### Listing of electron affinity, band gap and ionisation energy for films with (110) faces

The electron affinity, band gap and ionisation energy of 8 films with (110) faces follow, all computed in GPAW with HSE06@PBE. All structures were relaxed with r2SCAN before these calculations.

\begin{tabular}{lrrrrr}
\hline
crystal & crystal structure & film & electron affinity (eV) & band gap (eV) & ionisation energy (eV) \\
\hline
GaAs(110) & zinc blende & 18.4 Å & 3.78 & 1.5 & 5.247 \\
AlGa2As3(110) & Cmc2\_1 & 11.8 Å & 3.54 & 2.0 & 5.493 \\
SiC(110) & zinc blende & 9.2 Å, H-capped & 2.69 & 3.0 & 5.682 \\
CdSe(110) & zinc blende & 8.7 Å & 4.18 & 2.1 & 6.276 \\
Ba2YNbO6(110) & Fm-3m & 12.0 Å & 2.47 & 3.9 & 6.382 \\
ZnO(110) & P4\_2/mnm & 9.8 Å & 4.50 & 2.8 & 7.319 \\
SiO2(110) & C222\_1 & 13.2 Å & 3.94 & 3.7 & 7.656 \\
K2NaAlF6(110) & Fm-3m & 8.6 Å & 1.87 & 7.4 & 9.292 \\
\hline
\end{tabular}

The highest ionisation energy belongs to K2NaAlF6(110) (9.292 eV), the lowest to GaAs(110) (5.247 eV). Crystals with a higher ionisation energy tend to have a larger band gap as well. Exceptions exist, among them CdSe(110) and SiC(110). The ionisation energy of CdSe(110) is higher (6.276 eV versus 5.682 eV), while its band gap is smaller (2.1 eV versus 3.0 eV).